**Results for films with (10-10) faces: surface energy and work function**

Below are 13 films with (10-10) faces. Their surface energy and work function come from calculations with PBEsol, run in GPAW.

| crystal | crystal structure | film | surface energy (J/m²) | work function (eV) |
|---|---|---|---|---|
| NiCu(10-10) | R-3m | 4.3 Å | 2.320 | 4.950 |
| Na3P(10-10) | P6_3/mmc | 8.5 Å | 0.753 | 3.013 |
| Pd3PtTe4(10-10) | P-3m1 | 10.8 Å | 0.562 | 4.758 |
| Al2Cu(10-10) | P-3m1 | 12.3 Å | 1.259 | 4.144 |
| Nb2CN(10-10) | P-3m1 | 5.2 Å | 2.587 | 3.546 |
| Hf2HC(10-10) | R-3m | 4.7 Å | 2.435 | 3.983 |
| Ru2B3(10-10) | P6_3/mmc | 10.0 Å | 2.859 | 5.104 |
| Zr3CN2(10-10) | P-3m1 | 8.5 Å | 2.957 | 3.624 |
| Cu5W(10-10) | P6_322 | 3.9 Å | 2.074 | 4.211 |
| AlNi(10-10) | R-3m | 3.9 Å | 1.810 | 4.534 |
| TiSi(10-10) | NiAs type | 5.9 Å | 1.485 | 4.456 |
| Cd(10-10) | hcp | 7.6 Å | 0.551 | 4.210 |
| CoSn(10-10) | P6/mmm | 15.1 Å | 1.677 | 4.385 |

Ru2B3(10-10) has the largest work function in the table, 5.104 eV. At the other end, Na3P(10-10) has the smallest work function, 3.013 eV. We find no clear trend connecting surface energy and work function for these crystals. For the work function, a mean of 3.718 eV holds for the 3 crystals that contain carbon, and a mean of 4.377 eV for the others.